## Computed effective hole mass and effective electron mass for a set of crystals of 5 elements

For 11 crystals of 5 elements, the effective hole mass and effective electron mass were calculated with PBE, using VASP 6.6.1. The table collects the results. Unlike the other columns, the mean atomic mass comes from the chemical formula, not from the calculations.

| crystal | structure | mean atomic mass (u) | hole mass (mₑ) | electron mass (mₑ) |
|---|---|---|---|---|
| Mg2ZnCd4HgTe8 | Imm2 | 111.56 | 0.2 | 0.06 |
| AlGaIn4AsP5 | Cm | 65.48 | 0.1 | 0.06 |
| Al2In2SbAsP2 | Pmm2 | 67.78 | 0.1 | 0.07 |
| MgZnCd2Te3Se | Pmm2 | 97.03 | 0.3 | 0.09 |
| Cs2Sn2IBrCl4 | P4/mmm | 85.18 | 0.1 | 0.13 |
| Cs2InBiBr5Cl | I4mm | 102.46 | 0.1 | 0.20 |
| Cs2Y2Cd2Te5Se | Amm2 | 115.45 | 0.4 | 0.35 |
| YSc4Al4InN10 | P-1 | 31.58 | 0.4 | 0.44 |
| KScTaBiO6 | P4mm | 57.00 | 1.3 | 0.56 |
| CsKLaAgCl6 | F-43m | 63.15 | 0.9 | 0.63 |
| ZrHfSiGeO8 | P2 | 41.54 | 1.6 | 0.68 |

There is a tendency for the effective electron mass to be larger in crystals whose effective hole mass is larger. The tendency does not hold for Mg2ZnCd4HgTe8 and Cs2Sn2IBrCl4. The effective hole mass of Mg2ZnCd4HgTe8 is larger (0.2 mₑ against 0.1 mₑ), but its effective electron mass is smaller (0.06 mₑ against 0.13 mₑ).

Whether every crystal here can actually be made is not answered by these calculations. Some are known only on paper.